The table lists density and Fermi velocity for 10 crystals that contain niobium. All values were calculated with rev-vdW-DF2 in CP2K.

```json
[
  {"crystal": "NbW2 (I4/mmm)", "density (g/cm³)": 15.39, "mean Fermi velocity (×10⁵ m/s)": 8.2},
  {"crystal": "NbW2 (CdI2 type)", "density (g/cm³)": 15.46, "mean Fermi velocity (×10⁵ m/s)": 7.9},
  {"crystal": "TiNbN2 (R-3m)", "density (g/cm³)": 6.89, "mean Fermi velocity (×10⁵ m/s)": 7.1},
  {"crystal": "HfNbCN (P3m1)", "density (g/cm³)": 10.88, "mean Fermi velocity (×10⁵ m/s)": 4.9},
  {"crystal": "NbPt2 (I4/mmm)", "density (g/cm³)": 16.39, "mean Fermi velocity (×10⁵ m/s)": 4.7},
  {"crystal": "TaNbCN (Cm)", "density (g/cm³)": 11.14, "mean Fermi velocity (×10⁵ m/s)": 3.5},
  {"crystal": "NbRu (CsCl type)", "density (g/cm³)": 10.11, "mean Fermi velocity (×10⁵ m/s)": 3.4},
  {"crystal": "Nb2CuRu (P4/mmm)", "density (g/cm³)": 9.37, "mean Fermi velocity (×10⁵ m/s)": 3.4},
  {"crystal": "NbO2 (R-3m)", "density (g/cm³)": 5.82, "mean Fermi velocity (×10⁵ m/s)": 2.7},
  {"crystal": "NbTeS (R3m)", "density (g/cm³)": 5.94, "mean Fermi velocity (×10⁵ m/s)": 1.9}
]
```

A higher Fermi velocity mostly goes with a higher density. Compare TiNbN2 and TaNbCN. For TiNbN2, the Fermi velocity is 7.1 ×10⁵ m/s, for TaNbCN it is 3.5 ×10⁵ m/s. So the Fermi velocity of TiNbN2 is higher. But the density of TiNbN2, 6.89 g/cm³, is lower than that of TaNbCN, 11.14 g/cm³. The density is highest for NbPt2 (16.39 g/cm³) and lowest for NbO2 (5.82 g/cm³).